Results for crystals that contain nitrogen: minimum direct gap, density and volume per atom

The table lists the minimum direct gap, density and volume per atom of 10 crystals that contain nitrogen, which we calculate with r2SCAN in the unnamed plane-wave code.

\begin{tabular}{lrrr}
\hline
crystal & minimum direct gap (eV) & density (g/cm³) & volume per atom (Å³) \\
\hline
Hf3Pb3N8 (Imm2) & 0.2 & 10.5 & 14.36 \\
AlIn2N3 (P6\_3mc) & 0.8 & 6.0 & 13.83 \\
Al2In3N5 (Imm2) & 1.1 & 5.9 & 13.29 \\
MgHfN2 (I4\_1/amd) & 1.2 & 8.6 & 11.16 \\
Y6AlInN8 (C2/m) & 1.3 & 6.0 & 13.60 \\
AlGa6N7 (C2/m) & 1.8 & 7.0 & 9.22 \\
Mg2ZnSi3N6 (Cm) & 1.8 & 3.7 & 10.66 \\
Li3N (ReO3 type) & 2.0 & 1.0 & 14.40 \\
Sc6AsN5 (P31m) & 2.2 & 3.6 & 15.82 \\
Sc2AlN3 (R3) & 2.7 & 3.5 & 12.40 \\
\hline
\end{tabular}

In most cases, a higher density goes with a smaller minimum direct gap. The tendency does not hold for AlGa6N7 and Al2In3N5. Although AlGa6N7 has the higher density of the two, 7.0 g/cm³ against 5.9 g/cm³, its minimum direct gap of 1.8 eV is larger than the 1.1 eV of Al2In3N5. Hf3Pb3N8 has the highest density in the table, 10.5 g/cm³, and Li3N has the lowest density, 1.0 g/cm³.